### Table of point defects in crystals that contain germanium: distance to the site's neighbours, change in volume per atom and maximum gap near the Fermi level

This table covers 8 point defects in crystals that contain germanium. For each, the distance to the site's neighbours, change in volume per atom and maximum gap near the Fermi level were computed with rev-vdW-DF2. VASP was used.

\begin{tabular}{lrrrrr}
\hline
crystal & crystal structure & defect & mean distance to neighbours (Å) & change in volume (\%) & max. gap near the Fermi level (eV) \\
\hline
GeS & Pnma & 12.5\% Al & 2.3893 & -1.0 & 0.33 \\
Si4Ge3 & Cm & 12.5\% P & 2.3989 & -0.4 & 0.25 \\
GeSnSe2 & Pmn2\_1 & 12.5\% Al & 2.5139 & -2.1 & 0.32 \\
Ge4Se3S & Pm & 12.5\% Ga & 2.5409 & -1.2 & 0.58 \\
Ge4TeSe2S & Pm & 6.25\% Ga & 2.8443 & -0.5 & 0.31 \\
Ge2SnTe2Se & P3m1 & S-doped, cell of 24 atoms & 2.8486 & -0.8 & 0.32 \\
Ge2Sb2Te5 & P-3m1 & 5\% Cl & 2.9765 & -0.9 & 0.30 \\
GeSb2Te4 & R3m & 6.25\% I & 3.2420 & 0.8 & 0.22 \\
\hline
\end{tabular}

In most cases, a larger change in volume per atom goes with a smaller maximum gap near the Fermi level. Exceptions may occur. Against this tendency, the maximum gap near the Fermi level of GeS with 12.5% Al (0.33 eV) is larger than that of GeSnSe2 with 12.5% Al (0.32 eV), although GeS with 12.5% Al has a larger change in volume per atom (-1.0 % against -2.1 %). The change in volume per atom ranges from -2.1 % for GeSnSe2 with 12.5% Al to 0.8 % for GeSb2Te4 with 6.25% I. A mean change in volume per atom of -0.3 % is obtained for the 4 crystals that contain tellurium. The remaining crystals give -1.2 %.